We calculate the substitution energy and change in volume per atom of 11 tungsten-doped crystals with r2SCAN in VASP and collect the values in the table below.

```
crystal,crystal structure,defect,substitution energy (eV),change in volume (%)
ZrCo2Si2,I4/mmm,"W-doped, cell of 25 atoms",3.47,-1.93
HfH2,I4/mmm,"W-doped, cell of 48 atoms",3.12,-1.09
NbCr2,cubic Laves,"W-doped, cell of 24 atoms",0.48,-0.94
HfTaNbC3,I4mm,"W-doped, cell of 30 atoms",1.80,-0.63
TaNb2CN2,P3m1,"W-doped, cell of 24 atoms",1.20,-0.59
HfTaC2,R-3m,"W-doped, cell of 28 atoms",1.73,-0.58
Ta3Nb,Fm-3m,"W-doped, cell of 32 atoms",-0.16,-0.41
TaNbCN,R-3m,"W-doped, cell of 32 atoms",2.10,-0.32
TiSi,Cmmm,"W-doped, cell of 32 atoms",1.38,-0.02
RuMo,WC type,"W-doped, cell of 36 atoms",0.08,0.08
V,bcc,"W-doped, cell of 32 atoms",-0.18,0.60
```

The table shows a tendency for the change in volume per atom to decrease as the substitution energy increases. W-doped TaNbCN breaks the pattern relative to W-doped NbCr2. Its substitution energy is higher (2.10 eV against 0.48 eV), and still its change in volume per atom is larger (−0.32 % against −0.94 %). The defects are neutral, and their energies refer to atoms exchanged with the pure elements.